The following entries cover 14 aluminium interstitials. Their maximum gap near the Fermi level and defect formation energy are calculated values, obtained with r2SCAN in VASP 6.6.1.

| crystal | crystal structure | defect | max. gap near the Fermi level (eV) | defect formation energy (eV) |
|---|---|---|---|---|
| AlN | wurtzite | Al interstitial, cell of 49 atoms | 2.2 | 13.6 |
| Al5AsP4 | I-4 | Al interstitial, cell of 41 atoms | 1.7 | 4.5 |
| Al3As2P | I-4m2 | Al interstitial, cell of 31 atoms | 1.5 | 4.3 |
| Al3BN4 | Cmc2_1 | Al interstitial, cell of 33 atoms | 1.5 | 5.9 |
| AlAs | wurtzite | Al interstitial, cell of 49 atoms | 1.1 | 5.0 |
| AlGaS3 | Cm | Al interstitial, cell of 31 atoms | 0.8 | 1.2 |
| AlGaSbAs | R3m | Al interstitial, cell of 29 atoms | 0.8 | 2.6 |
| Al4SbP3 | Cm | Al interstitial, cell of 33 atoms | 0.6 | 3.5 |
| Al4CdP4Se | R3m | Al interstitial, cell of 41 atoms | 0.6 | 3.7 |
| AlGa5Sb6 | P3m1 | Al interstitial, cell of 37 atoms | 0.5 | 2.5 |
| Cd2SnO4 | Pbam | Al interstitial, cell of 29 atoms | 0.4 | 1.3 |
| AlIn2Sb3 | P3m1 | Al interstitial, cell of 25 atoms | 0.3 | 2.2 |
| AlGaIn2P4 | P3m1 | Al interstitial, cell of 33 atoms | 0.2 | 2.9 |
| AlGaAg2Te4 | I-4 | Al interstitial, cell of 33 atoms | 0.2 | 2.1 |

No crystal in the table exceeds the defect formation energy of the Al interstitial in AlN, which is 13.6 eV, and none falls below that of the Al interstitial in AlGaS3, which is 1.2 eV. There is a general tendency for the maximum gap near the Fermi level to be larger in crystals with a higher defect formation energy. The tendency does not hold for the Al interstitial in AlGaIn2P4 and the Al interstitial in AlGaS3. With a defect formation energy of 2.9 eV, the Al interstitial in AlGaIn2P4 exceeds the Al interstitial in AlGaS3 (1.2 eV), while its maximum gap near the Fermi level of 0.2 eV is smaller than the 0.8 eV of the Al interstitial in AlGaS3.